# Calculated band gap, electron affinity and ionisation energy: sheets that contain selenium

Here you find 12 sheets that contain selenium. For each of them, the band gap, electron affinity and ionisation energy were calculated with rSCAN in VASP, and the table shows the results. The crystal structures were relaxed beforehand with PBE+D3(BJ), a different method from the one used for these calculations.

<table>
<tr><th>crystal</th><th>form</th><th>band gap (eV)</th><th>electron affinity (eV)</th><th>ionisation energy (eV)</th></tr>
<tr><td>WSeS</td><td>2 layers</td><td>1.18</td><td>3.53</td><td>4.715</td></tr>
<tr><td>WSe2</td><td>4 layers</td><td>1.13</td><td>3.93</td><td>5.059</td></tr>
<tr><td>MoSe2</td><td>4 layers</td><td>0.96</td><td>4.21</td><td>5.172</td></tr>
<tr><td>BiSbTe2Se</td><td>single layer</td><td>1.00</td><td>4.32</td><td>5.314</td></tr>
<tr><td>Sb2Se3</td><td>single layer</td><td>1.04</td><td>4.36</td><td>5.395</td></tr>
<tr><td>Bi4Te2Se3S</td><td>2 layers</td><td>0.62</td><td>4.86</td><td>5.471</td></tr>
<tr><td>Bi2Te2Se</td><td>single layer</td><td>1.18</td><td>4.44</td><td>5.618</td></tr>
<tr><td>HfSe2</td><td>4 layers</td><td>0.66</td><td>5.14</td><td>5.806</td></tr>
<tr><td>GaInSeS</td><td>single layer</td><td>1.77</td><td>4.41</td><td>6.171</td></tr>
<tr><td>In2SeS</td><td>2 layers</td><td>1.60</td><td>4.67</td><td>6.274</td></tr>
<tr><td>Sn2Se3S</td><td>single layer</td><td>1.04</td><td>5.29</td><td>6.332</td></tr>
<tr><td>InSe</td><td>single layer</td><td>2.07</td><td>4.28</td><td>6.347</td></tr>
</table>

The largest electron affinity in the table belongs to Sn2Se3S and the smallest electron affinity to WSeS. The ionisation energy and the electron affinity tend to move together in this table, although not every pair of crystals follows the pattern. Not every pair fits. Take InSe (ionisation energy 6.347 eV, electron affinity 4.28 eV) and Bi4Te2Se3S (ionisation energy 5.471 eV, electron affinity 4.86 eV): InSe has the higher ionisation energy, yet its electron affinity is smaller.